Table: density of states near the Fermi level and work function of films with (100) faces

The table below lists the density of states near the Fermi level and work function of 8 films with (100) faces, calculated with LDA in CP2K. The geometries come from an earlier relaxation with PBE.

```json
[
  {"crystal": "FeNi6(100)", "crystal structure": "C2/m", "film": "4.1 Å", "DOS within 0.2 eV of the Fermi level (states/eV per atom)": 1.612, "work function (eV)": 4.902},
  {"crystal": "Zr2Zn(100)", "crystal structure": "I4/mmm", "film": "6.6 Å", "DOS within 0.2 eV of the Fermi level (states/eV per atom)": 1.486, "work function (eV)": 4.090},
  {"crystal": "TiAl3(100)", "crystal structure": "I4/mmm", "film": "9.6 Å", "DOS within 0.2 eV of the Fermi level (states/eV per atom)": 0.726, "work function (eV)": 4.420},
  {"crystal": "YCoCuP2(100)", "crystal structure": "I-4m2", "film": "7.7 Å", "DOS within 0.2 eV of the Fermi level (states/eV per atom)": 0.571, "work function (eV)": 4.156},
  {"crystal": "Ti3CN2(100)", "crystal structure": "P2_1/m", "film": "5.2 Å", "DOS within 0.2 eV of the Fermi level (states/eV per atom)": 0.553, "work function (eV)": 4.013},
  {"crystal": "MoSiGe(100)", "crystal structure": "I4mm", "film": "4.9 Å", "DOS within 0.2 eV of the Fermi level (states/eV per atom)": 0.553, "work function (eV)": 5.017},
  {"crystal": "Ti4O5(100)", "crystal structure": "I4/m", "film": "13.3 Å", "DOS within 0.2 eV of the Fermi level (states/eV per atom)": 0.454, "work function (eV)": 2.896},
  {"crystal": "Ge3SnPb2(100)", "crystal structure": "I-4m2", "film": "6.7 Å", "DOS within 0.2 eV of the Fermi level (states/eV per atom)": 0.392, "work function (eV)": 4.699}
]
```

FeNi6(100) has the highest density of states near the Fermi level in the table, at 1.612 states/eV per atom, whereas the lowest density of states near the Fermi level belongs to Ge3SnPb2(100), at 0.392 states/eV per atom. For this set of crystals, the work function neither rises nor falls consistently with the density of states near the Fermi level.